Computed values of refractive index at 193 nm and median optical transition energy for crystals that contain sulfur

Below are 14 crystals that contain sulfur with their refractive index at 193 nm and median optical transition energy. All values are calculated, with r2SCAN (shifted to the PBE0 gap) in VASP 6.6.1.

\begin{tabular}{lrr}
\hline
crystal & refractive index at 193 nm & median optical transition energy (eV) \\
\hline
MgSn2SeS2 (I4/mmm) & 1.55 & 4.367 \\
ScAg2AsS4 (P2/m) & 1.75 & 4.516 \\
CuSiBiS (R3m) & 2.09 & 4.579 \\
MgPb2SeS2 (I4/mmm) & 1.57 & 4.901 \\
ScAg2SbS4 (P2/m) & 1.69 & 4.921 \\
CuSiSbS (R3m) & 2.02 & 5.207 \\
ScAg2BiS4 (P2/m) & 1.68 & 5.304 \\
CuSiAsS (R3m) & 2.22 & 5.914 \\
CuSiPS (R3m) & 2.67 & 6.279 \\
ScInAg2S4 (P2/m) & 2.47 & 6.719 \\
GaInCu2S4 (I-42m) & 2.99 & 7.154 \\
GaInAg2S4 (I-42m) & 2.77 & 7.461 \\
AlCuS2 (R3m) & 2.83 & 7.819 \\
Li2GaInS4 (I-42m) & 2.78 & 8.381 \\
\hline
\end{tabular}

In this table the highest refractive index at 193 nm belongs to GaInCu2S4, with 2.99, and the lowest refractive index at 193 nm to MgSn2SeS2, with 1.55. Where the refractive index at 193 nm is higher, the median optical transition energy tends to be higher too. The tendency does not hold for CuSiBiS and ScAg2BiS4. The refractive index at 193 nm of CuSiBiS is higher (2.09 against 1.68), but its median optical transition energy (4.579 eV) is lower than that of ScAg2BiS4 (5.304 eV). Down the group the refractive index at 193 nm changes direction along the way: CuSiPS 2.67, CuSiAsS 2.22, CuSiSbS 2.02, CuSiBiS 2.09.